**Calculated bulk modulus, maximum zone-centre phonon frequency without LO shift and Young's modulus for crystals that contain arsenic**

This table covers 19 crystals that contain arsenic. Its columns hold the bulk modulus, maximum zone-centre phonon frequency without LO shift and Young's modulus, which we obtain from PBEsol calculations in GPAW 26.7.0.

| crystal | bulk modulus (GPa) | max. phonon at Γ, no LO shift (cm⁻¹) | Young's modulus (GPa) |
|---|---|---|---|
| AlGa2As3 (Imm2) | 71 | 355.8 | 103 |
| AlGaInAs3 (Imm2) | 66 | 358.5 | 89 |
| Mg3As2 (P-3m1) | 57 | 284.8 | 68 |
| CsSr2AsCl2 (P-6m2) | 26 | 185.0 | 34 |
| Al2InSb2As (Imm2) | 55 | 336.6 | 73 |
| NaTiAs (P4/nmm) | 45 | 305.1 | 51 |
| Ca2Y2As2C (P-6m2) | 62 | 414.3 | 66 |
| WSiAs (P4/nmm) | 186 | 455.0 | 221 |
| Al4SbAs3 (P3m1) | 66 | 373.8 | 89 |
| HfMoAs4 (Cm) | 132 | 288.6 | 213 |
| SrLiAs (P-6m2) | 41 | 409.2 | 69 |
| TaCu3As2I2 (Cmm2) | 32 | 271.5 | 48 |
| CsSn2AsBr2 (P-6m2) | 31 | 157.5 | 33 |
| CaMg2BiAs (P3m1) | 45 | 259.3 | 72 |
| Nb2AsP (Imm2) | 190 | 378.7 | 272 |
| Ca2AsCl (R-3m) | 36 | 237.3 | 52 |
| Al4AsP3 (Cm) | 84 | 432.8 | 112 |
| Ga2AsP (P-4m2) | 79 | 351.7 | 115 |
| Rb2Ca2SbAs (P4mm) | 21 | 209.3 | 27 |

Of all entries, WSiAs shows the highest maximum zone-centre phonon frequency without LO shift (455.0 cm⁻¹), while CsSn2AsBr2 shows the lowest maximum zone-centre phonon frequency without LO shift (157.5 cm⁻¹). Crystals with a higher bulk modulus mostly have a higher maximum zone-centre phonon frequency without LO shift as well. Compare HfMoAs4 and SrLiAs. The bulk modulus of HfMoAs4 is higher, 132 GPa against 41 GPa, but its maximum zone-centre phonon frequency without LO shift is lower: 288.6 cm⁻¹ against 409.2 cm⁻¹. Splitting the table, we find a mean maximum zone-centre phonon frequency without LO shift of 387.7 cm⁻¹ among the 3 crystals that contain phosphorus and 306.4 cm⁻¹ among the remaining ones.